## Table of maximum zone-centre phonon frequency without LO shift and mean nearest-neighbour distance for crystals of two elements

Below are the maximum zone-centre phonon frequency without LO shift and mean nearest-neighbour distance of 13 crystals of two elements. The values come from PBE calculations done in GPAW 26.7.0, not from measurement.

```
crystal    structure  max. phonon at Γ, no LO shift (cm⁻¹)  mean nearest-neighbour distance (Å)
Al2O3           R-3c                                719.67                               1.8805
FeN      zinc blende                                635.72                               1.8413
Ti2O       CdI2 type                                479.40                               2.1469
WN           WC type                                459.90                               2.2003
SiPb     zinc blende                                273.41                               2.7165
MgAg       CsCl type                                195.36                               2.8876
AgMo            Pmma                                194.58                               2.6876
NiAg3         I4/mmm                                186.54                               2.8196
PtW           P4/mmm                                158.89                               2.7437
Ag2Hg         P6/mmm                                135.60                               2.8303
SnSb          P4/mmm                                104.19                               3.0786
InAg       CsCl type                                 92.94                               3.0318
AuCl        P6_3/mmc                                 81.79                               2.4962
```

As a rule, the maximum zone-centre phonon frequency without LO shift tends to be lower where the mean nearest-neighbour distance is larger. Against the tendency, the maximum zone-centre phonon frequency without LO shift of MgAg is higher than that of AuCl (195.36 cm⁻¹ against 81.79 cm⁻¹), even though MgAg has the larger mean nearest-neighbour distance (2.8876 Å against 2.4962 Å). SnSb has the largest mean nearest-neighbour distance in the table, 3.0786 Å, and FeN the smallest, 1.8413 Å.